Calculated values, r2SCAN+D3(BJ) in VASP: minimum direct gaps for 12 crystals that contain sulfur, one row per crystal. The crystal structures had been relaxed with PBE before these calculations. Unlike the other columns, the mean atomic mass is not computed but read off the formula.

| crystal | structure | mean atomic mass (u) | minimum direct gap (eV) |
|---|---|---|---|
| CdSO4 | Pmn2_1 | 35 | 3.9 |
| AlCuS2 | I-42d | 39 | 2.1 |
| MgZn4S5 | R3m | 45 | 2.7 |
| GaInS3 | Cm | 56 | 1.3 |
| Al4Te2SeS | Pm | 59 | 1.8 |
| Zn5CdSe3S3 | P3m1 | 64 | 1.6 |
| ZnCd2S3 | I-4m2 | 64 | 1.7 |
| Zn5PbSe3S3 | P3m1 | 72 | 1.6 |
| Ba2S3 | I4_1md | 74 | 1.9 |
| Ga4Te2SeS | Pm | 81 | 1.5 |
| Cd2SeS | P3m1 | 84 | 1.1 |
| In4Te2SeS | Pm | 103 | 1.4 |

Of all rows, CdSO4 shows the largest minimum direct gap, at 3.9 eV. The smallest minimum direct gap belongs to Cd2SeS, at 1.1 eV. The minimum direct gap and the mean atomic mass tend to move in opposite directions in this table, although a few rows break the pattern. Ba2S3 and GaInS3 do not fit the trend: minimum direct gap 1.9 eV against 1.3 eV, yet mean atomic mass 74 u against 56 u, so the mean atomic mass of Ba2S3 is higher. Mean minimum direct gap: 1.5 eV over the 6 crystals that contain selenium, 2.3 eV over all others.